## Longitudinal speed of sound and Debye temperature computed for a set of crystals of space group P4/nmm

This table collects calculated longitudinal speed of sound and Debye temperature for 9 crystals of space group P4/nmm, obtained with r2SCAN in the unnamed code. The mean atomic mass column is derived from the formula, not from the calculations.

| crystal | longitudinal speed of sound (km/s) | elastic Debye temperature (K) | mean atomic mass (u) |
|---|---|---|---|
| NaMgBi | 3.1 | 192.41 | 85.4 |
| NaMgSb | 4.0 | 250.67 | 56.4 |
| ZrSnTe | 4.7 | 311.77 | 112.5 |
| NaMgAs | 4.8 | 322.39 | 40.7 |
| KLaHfO4 | 5.0 | 352.46 | 60.1 |
| TaSN | 5.8 | 405.41 | 75.7 |
| NaMgP | 6.0 | 417.43 | 26.1 |
| ZrNiP2 | 6.7 | 505.47 | 53.0 |
| TaVN | 6.6 | 537.15 | 82.0 |

- The longitudinal speed of sound and the Debye temperature tend to rise together across the table.
- ZrNiP2 has a higher longitudinal speed of sound than TaVN, 6.7 km/s against 6.6 km/s. Its Debye temperature is nevertheless lower, 505.47 K against 537.15 K.
- Averaged over the 4 crystals that contain sodium, the longitudinal speed of sound is 4.5 km/s. The remaining crystals average 5.8 km/s.